**Bulk modulus, elastic constant C13 and Young's modulus for a set of crystals of three elements**

For 7 crystals of three elements, the bulk modulus, elastic constant C13 and Young's modulus given here were calculated with MACE-MPA-0, using MACE 0.3.16.

```
crystal   structure  bulk modulus (GPa)  C13 (GPa)  Young's modulus (GPa)
NaMg14Ta      P-6m2                  39      20.08                   46.9
Co2AgMo      P4/mmm                 179     173.77                  187.1
CsReS4     I4_1/amd                  13      12.28                   12.6
AlGaO3          R3m                 202     104.65                  251.8
TiRu6Mo       P-6m2                 267     184.95                  291.4
NiPtRh6       P-6m2                 248     157.96                  257.4
MgPtO2         R-3m                 115      51.46                  148.6
```

The bulk modulus ranges from 13 GPa for CsReS4 to 267 GPa for TiRu6Mo. The ranking by bulk modulus is identical to the ranking by Young's modulus for every crystal in the table.